### Comparing crystals that contain sulfur by densities

Using UPET and PET-OMat-S, we calculated the densities for 8 crystals that contain sulfur, and the table shows the results. The mean atomic mass is not a calculated result. It follows directly from each crystal's formula.

```
crystal    structure  mean atomic mass (u)  density (g/cm³)
SiS2          C222_1                 30.74              2.1
Cr4GaS8        F-43m                 41.09              3.7
SiGe3S8           C2                 41.87              2.8
In2CdS4          I-4                 67.18              4.1
BaAg2SnS4       C2/m                 75.00              5.1
HfS2          rutile                 80.87              5.9
PdSbS          P2_13                 86.75              7.0
MnHgSeS         P3m1                 91.64              5.8
```

Of all the crystals here, PdSbS has the highest density (7.0 g/cm³) and SiS2 the lowest (2.1 g/cm³). Look down the table and a trend appears: crystals whose mean atomic mass is higher usually have a density that is higher.

Not every crystal fits. SiGe3S8 has a mean atomic mass of 41.87 u and Cr4GaS8 one of 41.09 u, so the mean atomic mass of SiGe3S8 is higher. Yet the density of SiGe3S8 is lower: 2.8 g/cm³ against 3.7 g/cm³. Why is SiGe3S8 less dense than Cr4GaS8 when its atoms are heavier? The larger volume per atom, 24.6 Å³ against 18.7 Å³, explains it. Density is simply mean atomic mass divided by volume per atom, and here the volume wins.